For 8 point defects in crystals that contain lithium, the table gives the density of states near the Fermi level, outward shift of the neighbours and maximum shift of a host atom. These values come from calculations with PBEsol, carried out in SIESTA.

```
crystal  crystal structure                                                                        defect  DOS within 0.4 eV of the Fermi level (states/eV per atom)  mean outward shift of neighbours (Å)  max. shift of a host atom (Å)
Li                     bcc                                                  Li vacancy, cell of 53 atoms                                                      0.479                                 -0.20                           0.20
Li3Ag                Fm-3m                                                  Ag vacancy, cell of 31 atoms                                                      0.361                                 -0.06                           0.19
Li5Tl2                R-3m                                    Li vacancy (site 1 of 3), cell of 27 atoms                                                      0.357                                 -0.03                           0.15
Li2AuGe              F-43m                   Au-on-Li antisite (next to 4 Ge and 4 Li), cell of 32 atoms                                                      0.232                                  0.00                           0.06
LiZn2Au            Heusler                                           Au-on-Li antisite, cell of 32 atoms                                                      0.257                                  0.02                           0.05
LiInO               P4/mmm  In-on-Li antisite, −1.5% biaxial strain in the (001) plane, cell of 24 atoms                                                      0.154                                  0.05                           0.07
Li3Au                Fm-3m                                           Li-on-Au antisite, cell of 32 atoms                                                      0.341                                  0.09                           0.09
Li3Sb           Cu3Au type                                           Li-on-Sb antisite, cell of 32 atoms                                                      0.309                                  0.28                           0.40
```

The density of states near the Fermi level and the maximum shift of a host atom tend to move together. A higher density of states near the Fermi level usually comes with a larger maximum shift of a host atom, but not in every case. The Ag vacancy in Li3Ag does not fit this tendency: its density of states near the Fermi level is higher than that of the Li-on-Sb antisite in Li3Sb (0.361 states/eV per atom against 0.309 states/eV per atom), yet its maximum shift of a host atom is smaller (0.19 Å against 0.40 Å). Averaged over the 3 crystals that contain gold, the maximum shift of a host atom comes to 0.07 Å. For the remaining crystals the mean is 0.20 Å.